**Table of outward shift of the neighbours and maximum shift of a host atom for point defects in crystals that contain cobalt**

Listed below are 18 point defects in crystals that contain cobalt together with their outward shift of the neighbours and maximum shift of a host atom, as obtained from calculations with SevenNet-l3i5 in SevenNet.

```json
[
  {"crystal": "Cr2CoO4", "crystal structure": "spinel", "defect": "Cr vacancy, cell of 27 atoms", "mean outward shift of neighbours (Å)": 0.208, "max. shift of a host atom (Å)": 0.3},
  {"crystal": "LiCoAs", "crystal structure": "P4/nmm", "defect": "As-on-Co antisite, cell of 24 atoms", "mean outward shift of neighbours (Å)": 0.102, "max. shift of a host atom (Å)": 0.3},
  {"crystal": "Al4CoCu2Ir", "crystal structure": "Cmm2", "defect": "Al-on-Co antisite, cell of 32 atoms", "mean outward shift of neighbours (Å)": 0.058, "max. shift of a host atom (Å)": 0.2},
  {"crystal": "TiCo6Mo", "crystal structure": "P-6m2", "defect": "Ti-on-Co antisite (site 2 of 2), cell of 24 atoms", "mean outward shift of neighbours (Å)": 0.056, "max. shift of a host atom (Å)": 0.2},
  {"crystal": "Fe3Co2", "crystal structure": "I4/mmm", "defect": "Fe-on-Co antisite, cell of 25 atoms", "mean outward shift of neighbours (Å)": 0.042, "max. shift of a host atom (Å)": 0.0},
  {"crystal": "CoNi3Pd4", "crystal structure": "R-3m", "defect": "Ni-on-Co antisite, cell of 32 atoms", "mean outward shift of neighbours (Å)": 0.029, "max. shift of a host atom (Å)": 0.1},
  {"crystal": "AlCo", "crystal structure": "R-3m", "defect": "Al-on-Co antisite, cell of 32 atoms", "mean outward shift of neighbours (Å)": 0.014, "max. shift of a host atom (Å)": 0.1},
  {"crystal": "Co2Ni3PtSi6", "crystal structure": "Pm", "defect": "Co-on-Si antisite (site 2 of 6), cell of 24 atoms", "mean outward shift of neighbours (Å)": -0.003, "max. shift of a host atom (Å)": 0.3},
  {"crystal": "TiCoSb", "crystal structure": "R3m", "defect": "Co-on-Ti antisite, −2% biaxial strain in the (111) plane, cell of 24 atoms", "mean outward shift of neighbours (Å)": -0.024, "max. shift of a host atom (Å)": 0.1},
  {"crystal": "FeCo3", "crystal structure": "Cu3Au type", "defect": "Co vacancy, cell of 31 atoms", "mean outward shift of neighbours (Å)": -0.027, "max. shift of a host atom (Å)": 0.0},
  {"crystal": "Al9Co7", "crystal structure": "Pm-3m", "defect": "Co-on-Al antisite (next to 8 Al and 6 Co), cell of 32 atoms", "mean outward shift of neighbours (Å)": -0.033, "max. shift of a host atom (Å)": 0.1},
  {"crystal": "ScTiCo4", "crystal structure": "F-43m", "defect": "Co vacancy, cell of 23 atoms", "mean outward shift of neighbours (Å)": -0.033, "max. shift of a host atom (Å)": 0.1},
  {"crystal": "Al2CoAg", "crystal structure": "P4/mmm", "defect": "Co vacancy, cell of 31 atoms", "mean outward shift of neighbours (Å)": -0.037, "max. shift of a host atom (Å)": 0.1},
  {"crystal": "CoSi2", "crystal structure": "fluorite", "defect": "Si vacancy, cell of 23 atoms", "mean outward shift of neighbours (Å)": -0.039, "max. shift of a host atom (Å)": 0.0},
  {"crystal": "HfCo2", "crystal structure": "cubic Laves", "defect": "Co vacancy, cell of 23 atoms", "mean outward shift of neighbours (Å)": -0.047, "max. shift of a host atom (Å)": 0.0},
  {"crystal": "Co2NiRuSi8", "crystal structure": "I4/mmm", "defect": "Co-on-Si antisite, cell of 24 atoms", "mean outward shift of neighbours (Å)": -0.055, "max. shift of a host atom (Å)": 0.5},
  {"crystal": "Co2NiSi6", "crystal structure": "P-3m1", "defect": "Co vacancy, cell of 35 atoms", "mean outward shift of neighbours (Å)": -0.081, "max. shift of a host atom (Å)": 0.2},
  {"crystal": "FeCo", "crystal structure": "CsCl type", "defect": "Fe vacancy, cell of 31 atoms", "mean outward shift of neighbours (Å)": -0.158, "max. shift of a host atom (Å)": 0.2}
]
```

The crystals the Cr vacancy in Cr2CoO4 and the Fe vacancy in FeCo mark the two ends of the range in outward shift of the neighbours, with 0.208 Å and -0.158 Å, respectively. Knowledge of the maximum shift of a host atom of a crystal in this table gives little indication of its outward shift of the neighbours.